## A table of point defects in crystals that contain scandium with distance to the site's neighbours and substitution energy

Here are 13 point defects in crystals that contain scandium. We calculated their distance to the site's neighbours and substitution energy with PBEsol, using the unnamed code.

\begin{tabular}{lrrrr}
\hline
crystal & crystal structure & defect & mean distance to neighbours (Å) & substitution energy (eV) \\
\hline
ScOs2 & P6\_3/mmc & Ti-doped, cell of 36 atoms & 3.038 & 0.656 \\
BaScCuSe3 & Cmcm & I-doped, cell of 36 atoms & 2.811 & 1.348 \\
Y4ScAs5 & I4/m & Hf-doped, cell of 40 atoms & 2.760 & 0.486 \\
ScBiSb2Se6 & – & Mn-doped, sheet, cell of 40 atoms & 2.607 & 3.734 \\
LiScS2 & R-3m & O-doped, cell of 52 atoms & 2.583 & -2.000 \\
Sc7P3 & P6\_3mc & W-doped, cell of 40 atoms & 2.557 & 0.819 \\
Sc3InN2 & P6\_3/mmc & As-doped, cell of 36 atoms & 2.496 & 3.341 \\
ScMnAsO & P4/nmm & Cd-doped, cell of 32 atoms & 2.419 & 4.905 \\
SrSc2O4 & Cmcm & Y-doped, cell of 42 atoms & 2.354 & -0.631 \\
Y2ScInN4 & C2/m & Mg-doped, cell of 32 atoms & 2.354 & -0.744 \\
Sc2InN3 & P-3m1 & Sn-doped, cell of 48 atoms & 2.238 & 0.224 \\
Sc2Ge2O7 & C2/m & In-doped, cell of 33 atoms & 2.021 & 3.758 \\
ScVO4 & I4\_1/amd & W-doped, cell of 36 atoms & 1.768 & 2.285 \\
\hline
\end{tabular}

Compare the substitution energy with the distance to the site's neighbours. There's no clear pattern in this table. Compare Mn-doped ScBiSb2Se6 and In-doped Sc2Ge2O7. The substitution energy is almost the same, 3.734 eV and 3.758 eV. The distance to the site's neighbours isn't: 2.607 Å against 2.021 Å. The defect energies are for neutral defects. The reference is the pure elements, which the atoms are exchanged with.